This table holds volume per atom, formation energy, Fermi velocity and density of 8 crystals that contain hafnium. None of it is measured. I calculated everything with PW91 in VASP.

```
crystal  structure  volume per atom (Å³)  formation energy (eV/atom)  mean Fermi velocity (×10⁵ m/s)  density (g/cm³)
HfN      rock salt                 11.68                      -1.796                          10.708             13.7
HfMoCO        P3m1                 11.54                      -1.028                           2.306             10.9
HfRu     CsCl type                 17.09                      -0.805                           6.851             13.6
HfMoCN        P3m1                 11.27                      -0.654                           3.486             11.1
HfMoPC        P3m1                 13.86                      -0.508                           3.115              9.5
HfCo     CsCl type                 15.69                      -0.414                           3.519             12.6
Hf2CdAg       P4mm                 20.88                      -0.116                           5.285             11.5
Hf3Sn        Fm-3m                 21.66                      -0.013                           2.079             12.5
```

A higher Fermi velocity tends to go with a higher density, though not in every case. One exception: HfMoCN has a higher Fermi velocity than Hf3Sn, 3.486 ×10⁵ m/s against 2.079 ×10⁵ m/s, but its density is lower, 11.1 g/cm³ against 12.5 g/cm³. The Fermi velocity ranges from 2.079 ×10⁵ m/s for Hf3Sn to 10.708 ×10⁵ m/s for HfN. Mean Fermi velocity: 2.969 ×10⁵ m/s for the 3 crystals that contain molybdenum, 5.688 ×10⁵ m/s for the rest.